**Computed formation energy, transverse speed of sound, effective electron mass and band gap of crystals that contain cadmium**

The formation energy, transverse speed of sound, effective electron mass and band gap shown here were obtained from PBEsol calculations in the unnamed code for 12 crystals that contain cadmium.

| crystal | formation energy (eV/atom) | transverse speed of sound (km/s) | electron mass (mₑ) | band gap (eV) |
|---|---|---|---|---|
| Mg2Zn3CdO6 (R3) | −1.780 | 2.7 | 0.203 | 1.200 |
| MgZnCd2S4 (P3m1) | −0.864 | 2.2 | 0.161 | 1.464 |
| Zn4CdSe2S3 (R3m) | −0.714 | 2.4 | 0.124 | 1.258 |
| Zn2Cd4TeS5 (C2) | −0.625 | 2.0 | 0.110 | 0.940 |
| GaCd2AgS4 (I-42m) | −0.587 | 2.0 | 0.121 | 0.891 |
| ZnCd3HgS5 (Cm) | −0.582 | 1.9 | 0.095 | 0.715 |
| MgZnCd2Te4 (Amm2) | −0.485 | 1.7 | 0.086 | 0.964 |
| MgZn2CdTe4 (Pm) | −0.477 | 1.8 | 0.097 | 1.009 |
| ZnCd3Te2SeS (Cm) | −0.477 | 1.7 | 0.064 | 0.487 |
| Zn2Cd4Te5S (P1) | −0.419 | 1.7 | 0.068 | 0.674 |
| Al2CdTe4 (P-42m) | −0.394 | 1.8 | 0.250 | 1.449 |
| Rb4CdAsP (R3m) | −0.345 | 1.5 | 0.243 | 0.576 |

Crystals with a higher formation energy tended to have a lower transverse speed of sound. An exception to this was Al2CdTe4: its formation energy (−0.394 eV/atom) was higher than that of MgZnCd2Te4 (−0.485 eV/atom), but its transverse speed of sound (1.8 km/s) was higher than that of MgZnCd2Te4 (1.7 km/s). At the top end, the transverse speed of sound of Mg2Zn3CdO6 was 2.7 km/s. At the bottom end was Rb4CdAsP, with a transverse speed of sound of 1.5 km/s.